### Crystals of space group Pmm2: density and mean nearest-neighbour distance

The 13 crystals of space group Pmm2 in the table below are compared by their density and mean nearest-neighbour distance, which were computed with VASP at the PBE level. The column for mean atomic mass follows from the formula alone and is therefore not a calculated result.

<table>
<tr><th>crystal</th><th>density (g/cm³)</th><th>mean nearest-neighbour distance (Å)</th><th>mean atomic mass (u)</th></tr>
<tr><td>AlGaIn2As2N2</td><td>5.480</td><td>2.1827</td><td>63.0</td></tr>
<tr><td>ZnCdTe2</td><td>5.486</td><td>2.7473</td><td>108.2</td></tr>
<tr><td>Mg3Zn2Cd3O8</td><td>6.118</td><td>2.1501</td><td>41.8</td></tr>
<tr><td>GaIn5N6</td><td>6.572</td><td>2.1129</td><td>60.7</td></tr>
<tr><td>CoNiAsP</td><td>7.030</td><td>2.3411</td><td>55.9</td></tr>
<tr><td>ZrHf2SiO8</td><td>7.688</td><td>1.9851</td><td>50.4</td></tr>
<tr><td>Ni4SbAs3</td><td>7.866</td><td>2.4628</td><td>72.7</td></tr>
<tr><td>Al2Ni3Ag3</td><td>8.095</td><td>2.6375</td><td>69.2</td></tr>
<tr><td>Cu6SiSn</td><td>8.173</td><td>2.5686</td><td>66.0</td></tr>
<tr><td>KLaPt2Sb2</td><td>8.293</td><td>2.8779</td><td>135.3</td></tr>
<tr><td>CoPtSiGe</td><td>10.563</td><td>2.3880</td><td>88.7</td></tr>
<tr><td>TaVN2</td><td>10.924</td><td>2.1475</td><td>65.0</td></tr>
<tr><td>HfTiTa2N4</td><td>12.477</td><td>2.1961</td><td>80.5</td></tr>
</table>

There is a tendency in the table for a larger mean nearest-neighbour distance to go together with a higher mean atomic mass, even if not every crystal fits it. Not all crystals fit this pattern, as the case of CoNiAsP and TaVN2 shows: the mean nearest-neighbour distance of CoNiAsP is larger (2.3411 Å against 2.1475 Å), while its mean atomic mass is lower (55.9 u against 65.0 u). The mean nearest-neighbour distance ranges from 1.9851 Å for ZrHf2SiO8, which has the smallest mean nearest-neighbour distance, up to 2.8779 Å for KLaPt2Sb2, which has the largest mean nearest-neighbour distance.